Calculated volume per atom and band gap of crystals that contain magnesium

The table below lists the volume per atom and band gap of 9 crystals that contain magnesium, all calculated with PBE in GPAW 26.7.0.

| crystal | structure | volume per atom (Å³) | band gap (eV) |
|---|---|---|---|
| MgTl2C2 | P-3m1 | 17.357 | 0.00 |
| MgHfAl2O6 | R32 | 9.702 | 3.70 |
| LiMg2Ga | Heusler | 18.713 | 0.00 |
| MgSc2S4 | spinel | 21.816 | 1.58 |
| LiMg2In2Pd3 | P-4m2 | 17.235 | 0.00 |
| MgMnS2 | Cm | 18.037 | 0.28 |
| MgAu4S6 | R-3m | 26.591 | 0.00 |
| MgHg3Ge2Se8 | C2 | 27.923 | 0.56 |
| MgCdSeS | R3m | 26.285 | 1.61 |

Here, band gap and volume per atom vary without any clear connection between them. PBE usually gives volumes slightly larger than measured, and so densities slightly too low.